# Calculated density and lattice parameter a of crystals with the cubic perovskite structure that contain bromine

This memo collects calculated density and lattice parameter a for 18 crystals with the cubic perovskite structure that contain bromine. The calculations were run with PBE in VASP. The mean atomic mass column follows from the chemical formula and does not depend on the calculations.

```
crystal  density (g/cm³)  a (Å)  mean atomic mass (u)
WBrF3              7.392  4.161                    64
TlHgBr3            6.072  5.607                   129
LiGeBr3            3.163  5.513                    64
RbCrBr3            4.006  5.387                    75
PtHBr3             7.511  4.585                    87
CsCrBr3            4.565  5.365                    85
CsPbBr3            4.432  6.012                   116
TiBrF3             3.145  4.603                    37
CsSnBr3            3.978  5.897                    98
RuBrCl3            4.367  4.780                    57
NaTiBr3            3.463  5.301                    62
SnBrCl3            3.471  5.265                    61
MoBrF3             4.019  4.582                    47
CoCuBr3            4.736  5.026                    72
RuBrF3             5.424  4.176                    48
HfBiBr3            6.976  5.305                   125
SrTlBr3            4.190  5.951                   106
MgPbBr3            5.328  5.276                    94
```

In most cases, a higher mean atomic mass goes together with a larger lattice parameter a. Comparing PtHBr3 with NaTiBr3 shows an exception. The mean atomic mass of PtHBr3 is higher (87 u against 62 u), while its lattice parameter a is smaller (4.585 Å against 5.301 Å). The lattice parameter a ranges from 4.161 Å for WBrF3 to 6.012 Å for CsPbBr3. The 4 crystals that contain fluorine have a mean lattice parameter a of 4.380 Å. For the others, the mean is 5.376 Å.